The table below lists the degree of spin polarisation near the Fermi level and net spin moment per atom of 8 crystals that contain oxygen, calculated with r2SCAN+rVV10 in VASP 6.6.1. The crystal structures had been relaxed with rev-vdW-DF2 before these calculations. The column for mean atomic mass needs no calculation, since it follows from the chemical formula.

| crystal | structure | degree of spin polarisation (%) | mean atomic mass (u) | net moment per atom (μB) |
|---|---|---|---|---|
| Ni3GeO4 | Cm | 12.6 | 39.1 | 0.485 |
| CdCu2PbO4 | P4mm | 14.5 | 63.8 | 0.035 |
| Fe2SeSO | P-6m2 | 44.6 | 47.7 | 1.308 |
| CdFeO2 | P4/mmm | 62.9 | 50.1 | 0.952 |
| La2AlFeO6 | Pmmm | 26.5 | 45.7 | 0.455 |
| CuGe2SnO5 | P3m1 | 36.0 | 45.3 | 0.027 |
| FeCuO4 | Amm2 | 1.2 | 30.6 | 0.414 |
| Ti2AlFeO6 | Pmm2 | 4.3 | 27.5 | 0.604 |

The degree of spin polarisation near the Fermi level ranges from 1.2 % for FeCuO4 to 62.9 % for CdFeO2. As a rule, though with some exceptions, the crystals with the higher degrees of spin polarisation near the Fermi level also have the higher mean atomic masses. Not every pair follows the pattern. For Fe2SeSO and CdCu2PbO4, the degrees of spin polarisation near the Fermi level are 44.6 % and 14.5 %, so Fe2SeSO has the higher degree of spin polarisation near the Fermi level, yet the mean atomic masses are 47.7 u and 63.8 u, and the mean atomic mass of Fe2SeSO is the lower one.